Each row is one of 8 crystals that contain gallium. The columns hold bulk modulus, maximum zone-centre phonon frequency without LO shift and Young's modulus. The values come from PET-MAD-S 1.6+D3(BJ) calculations run in UPET 0.3.1.

```
crystal,bulk modulus (GPa),"max. phonon at Γ, no LO shift (cm⁻¹)",Young's modulus (GPa)
AlGa2In3Se3S3 (Cm),33.07,371,48.06
Ga3InSb4 (P3m1),48.37,222,68.50
Ga2Se5 (C2/m),22.63,310,37.95
Ga2In2Se3S (P3m1),32.60,303,46.92
Sc4GaN5 (R3m),147.36,697,134.94
GaSe (R3m),32.80,305,48.50
Sc2Al2GaN5 (C2/m),228.99,760,412.17
Al3Ga5Te8 (P3m1),24.84,393,40.40
```

The bulk modulus ranges from 22.63 GPa for Ga2Se5 to 228.99 GPa for Sc2Al2GaN5. Where the bulk modulus is higher, the Young's modulus is usually higher too. Compare AlGa2In3Se3S3 with GaSe. The bulk modulus of AlGa2In3Se3S3, 33.07 GPa, is higher than the 32.80 GPa of GaSe. The Young's modulus of AlGa2In3Se3S3, 48.06 GPa, is lower than the 48.50 GPa of GaSe. This goes against the tendency.